**Crystals of space group P-3m1, calculated formation energy and mean nearest-neighbour distance**

For 9 crystals of space group P-3m1, the formation energy and mean nearest-neighbour distance were calculated with LDA, using GPAW. The values are given in the table below.

```
crystal,formation energy (eV/atom),mean nearest-neighbour distance (Å)
Ca3Cd2Hg,-0.48,3.1692
CaCd2Sb2,-0.47,2.8840
SnPb2S3,-0.58,2.8812
LiMg2Ag3,-0.25,2.7341
Sc3RhRu2,-0.72,2.7104
Al3Ni2Rh,-0.79,2.4827
Zr5TaSi2C4,-0.89,2.3405
Ta3C2,-0.61,2.1502
TiMoN2,-1.40,2.1137
```

In this set, the mean nearest-neighbour distance is largest for Ca3Cd2Hg and smallest for TiMoN2, with values of 3.1692 Å and 2.1137 Å. As a rule, the crystals with the higher formation energy are also those with the larger mean nearest-neighbour distance. An exception is found in LiMg2Ag3 and Ca3Cd2Hg: LiMg2Ag3 has the higher formation energy of the two (-0.25 eV/atom against -0.48 eV/atom), yet its mean nearest-neighbour distance is smaller than that of Ca3Cd2Hg (2.7341 Å against 3.1692 Å).